The following 12 crystals of space group Pmn2_1 that contain selenium are listed with their band gaps, as calculated in GPAW with HSE06@PBE. Before these calculations, all structures had been relaxed with PBEsol. Mean atomic masses are taken from the formulas, not from the calculations. Some of these crystals exist only on paper. The calculations do not show whether each can be made.

```
crystal	mean atomic mass (u)	band gap (eV)
OsSnSe	129.3	1.100
CdPbSe2	119.4	1.103
Ba2CdHgSe4	112.9	1.781
LiBiTeSe	105.6	1.195
Sn2SeS	87.1	0.939
GaInSe2	85.6	1.245
Zn2TeSe	84.3	1.737
La2SeSO	81.0	2.991
CdSe4S	76.7	1.450
MgCdSe2	73.7	2.274
MgZnSe2	61.9	2.913
Al2SeS	41.2	2.508
```

Of the crystals listed, La2SeSO has the largest band gap and Sn2SeS the smallest. The table shows a tendency toward a lower mean atomic mass in crystals with a larger band gap. Ba2CdHgSe4 and GaInSe2 depart from this. The band gap of Ba2CdHgSe4 is larger (1.781 eV against 1.245 eV), but its mean atomic mass is higher (112.9 u against 85.6 u). The same departure occurs for CdPbSe2 relative to Sn2SeS: with band gap at 1.103 eV against 0.939 eV, the mean atomic mass of CdPbSe2 is higher, at 119.4 u against 87.1 u.